Below are the density of states near the Fermi level and mean nearest-neighbour distance of 11 crystals of space group F-43m. All values come from calculations with PBEsol in Quantum ESPRESSO 7.5.

| crystal | DOS within 0.2 eV of the Fermi level (states/eV per atom) | mean nearest-neighbour distance (Å) |
|---|---|---|
| KLaZrNbO6 | 0.2 | 2.18 |
| NaSrNbBiO6 | 0.2 | 2.18 |
| KSrNbBiO6 | 0.2 | 2.19 |
| Mn2CoSi | 0.7 | 2.40 |
| Cu2Te | 0.3 | 2.58 |
| HfCoNiRu | 0.8 | 2.61 |
| NiCuPdSn | 0.5 | 2.64 |
| Ni2AgSn | 0.6 | 2.65 |
| ScTaZnRe | 0.6 | 2.76 |
| ZrHfAlCu | 1.6 | 2.84 |
| CaLiAlCu | 0.6 | 2.85 |

Crystals with a higher density of states near the Fermi level mostly have a larger mean nearest-neighbour distance as well. With a density of states near the Fermi level of 0.7 states/eV per atom, Mn2CoSi exceeds NiCuPdSn (0.5 states/eV per atom) in this respect, yet the mean nearest-neighbour distance of Mn2CoSi, 2.40 Å, is smaller than that of NiCuPdSn, 2.64 Å. It remains open from calculations of this kind whether all these crystals can be made, since some exist only on paper.